Results for elemental crystals: density and volume per atom

This section reports calculated density and volume per atom for 14 elemental crystals. All values were obtained with BLYP+D3(BJ) as implemented in VASP 6.6.1.

<table>
<tr><th>crystal</th><th>structure</th><th>density (g/cm³)</th><th>volume per atom (Å³)</th></tr>
<tr><td>Ir</td><td>hcp</td><td>21.9</td><td>14.6</td></tr>
<tr><td>Au</td><td>fcc</td><td>18.5</td><td>17.7</td></tr>
<tr><td>Mo</td><td>P6/mmm</td><td>9.8</td><td>16.3</td></tr>
<tr><td>Co</td><td>hcp</td><td>9.3</td><td>10.6</td></tr>
<tr><td>Mn</td><td>hcp</td><td>8.6</td><td>10.6</td></tr>
<tr><td>Sb</td><td>fcc</td><td>7.5</td><td>27.0</td></tr>
<tr><td>Sn</td><td>P-1</td><td>7.2</td><td>27.5</td></tr>
<tr><td>Ga</td><td>C2/c</td><td>6.2</td><td>18.8</td></tr>
<tr><td>Ti</td><td>fcc</td><td>5.1</td><td>15.5</td></tr>
<tr><td>Ti</td><td>hcp</td><td>5.1</td><td>15.6</td></tr>
<tr><td>C</td><td>P6_3/mmc</td><td>3.5</td><td>5.7</td></tr>
<tr><td>Si</td><td>I4_1/amd</td><td>3.1</td><td>15.0</td></tr>
<tr><td>Al</td><td>P6_3/mmc</td><td>2.9</td><td>15.6</td></tr>
<tr><td>Ca</td><td>bcc</td><td>1.8</td><td>37.0</td></tr>
</table>

No clear relation between the density and the volume per atom can be seen in this table. For each crystal, the density follows from the mean atomic mass in u divided by the volume per atom in Å³, multiplied by 1.6605 to convert to g/cm³. The largest volume per atom in the table belongs to Ca (37.0 Å³), the smallest to C (5.7 Å³).